**On the mean nearest-neighbour distance and formation energy of crystals that contain tin**

The table lists the mean nearest-neighbour distance and formation energy of 12 crystals that contain tin, calculated with r2SCAN in the unnamed plane-wave code.

```
crystal,structure,mean nearest-neighbour distance (Å),formation energy (eV/atom)
InAuSnO4,Pmc2_1,2.075,-1.2686
ZnSnO2,P-4m2,2.071,-1.1263
ScAuSn,half-Heusler,2.799,-0.8662
CuAuSn2,P-6m2,2.652,-0.0765
InSn,Cmme,3.200,0.1141
SiSn,zinc blende,2.606,0.1483
InSn3,I4/mmm,3.311,0.1702
CuAgSn3,P3m1,2.761,0.1742
SiSnC2,Cm,1.955,0.2149
Hf2Si3Sn2C3,R3m,2.184,0.2486
Si9SnC2,Cm,2.102,0.4291
ZrSiSnC,P3m1,2.290,0.5386
```

Between formation energy and mean nearest-neighbour distance, the values in the table reveal no clear connection. The highest formation energy in the table belongs to ZrSiSnC, the lowest formation energy to InAuSnO4.

The calculations say nothing about whether each of these crystals can be made. Some of them have so far existed only on paper.